Data: maximum gap near the Fermi level and maximum atomic spin moment of 8 point defects in crystals that contain tin, each value calculated in VASP with LDA. The crystal structures had been relaxed with PBEsol beforehand.

| crystal | crystal structure | defect | max. gap near the Fermi level (eV) | max. spin moment of an atom (μB) |
|---|---|---|---|---|
| Na6WSnO8 | P2 | Na vacancy (site 2 of 6), cell of 31 atoms | 2.8 | 0.223 |
| Ge5SnN8 | Pm | Ge vacancy (site 1 of 5), cell of 27 atoms | 0.9 | 0.642 |
| SnO2 | P4_2/mnm | Sn vacancy, cell of 23 atoms | 1.3 | 0.549 |
| GeSn3O8 | Immm | Sn vacancy (site 1 of 2), cell of 23 atoms | 1.1 | 0.506 |
| MgCdSiSnO6 | R3 | Au-doped, cell of 40 atoms | 0.8 | 0.490 |
| GeSnO4 | Pmn2_1 | Ge vacancy, cell of 23 atoms | 1.3 | 0.592 |
| Ba2TiSnO6 | Amm2 | Sn vacancy, cell of 39 atoms | 2.5 | 0.276 |
| Si4SnC5 | I-4 | Si vacancy, cell of 29 atoms | 0.8 | 0.263 |

The largest maximum atomic spin moment belongs to the Ge vacancy in Ge5SnN8 (0.642 μB), the smallest maximum atomic spin moment to the Na vacancy in Na6WSnO8 (0.223 μB). In this table, the maximum gap near the Fermi level and the maximum atomic spin moment show no clear relation. Of the crystals in the table, 3 contain germanium. Their mean maximum atomic spin moment is 0.580 μB, against 0.360 μB for the remaining ones.